Using Quantum ESPRESSO 7.5 with PBE, we obtained the minimum direct gap and electron affinity of 19 films with (110) faces, listed below.

```
crystal        crystal structure                     film  minimum direct gap (eV)  electron affinity (eV)
LiInTe2(110)               I-42d                   11.5 Å                     1.65                   3.968
ZnBeSe2(110)               I-42d                    7.8 Å                     2.66                   3.245
CsAu(110)              CsCl type                    6.2 Å                     1.93                   2.009
MgTe(110)            zinc blende                   11.5 Å                     2.46                   3.327
CaSO4(110)                 F-43m                    6.0 Å                     5.10                   2.308
AlN(110)             zinc blende                    7.8 Å                     2.67                   3.178
AgGaS2(110)                I-42d                    6.1 Å                     1.93                   4.119
Y2Si2SO6(110)                  –   11 Å, S at the surface                     4.41                   2.409
Sc2Si2O7(110)               C2/m                   10.3 Å                     4.16                   3.089
LiAgF2(110)                I-42d                    7.3 Å                     2.12                   4.185
Sc4AlN5(110)              I4/mmm                    8.9 Å                     0.46                   3.125
CuCl(110)            zinc blende                    3.8 Å                     1.41                   3.352
GaAs(110)                      –  10 Å, As at the surface                     0.92                   4.069
KI(110)                CsCl type                    6.1 Å                     3.12                   1.991
SrCa2F6(110)                   –   10 Å, F at the surface                     6.52                   1.411
Sr2SeS(110)               P4/mmm                   15.5 Å                     2.40                   2.188
In2Ge2O7(110)               C2/m                    5.3 Å                     1.68                   5.850
SiC(110)             zinc blende         13.9 Å, H-capped                     1.76                   3.386
AlP(110)             zinc blende                    5.8 Å                     0.57                   5.155
```

The electron affinity ranges from 1.411 eV for SrCa2F6(110) to 5.850 eV for In2Ge2O7(110). As a general tendency, the minimum direct gap is smaller in crystals whose electron affinity is larger.

An exception appears for LiAgF2(110) and Sc4AlN5(110), where LiAgF2(110) has the larger electron affinity (4.185 eV against 3.125 eV) but a larger minimum direct gap (2.12 eV against 0.46 eV). Sc2Si2O7(110) and Sc4AlN5(110) are close in electron affinity (3.089 eV, 3.125 eV) yet far apart in minimum direct gap (4.16 eV, 0.46 eV).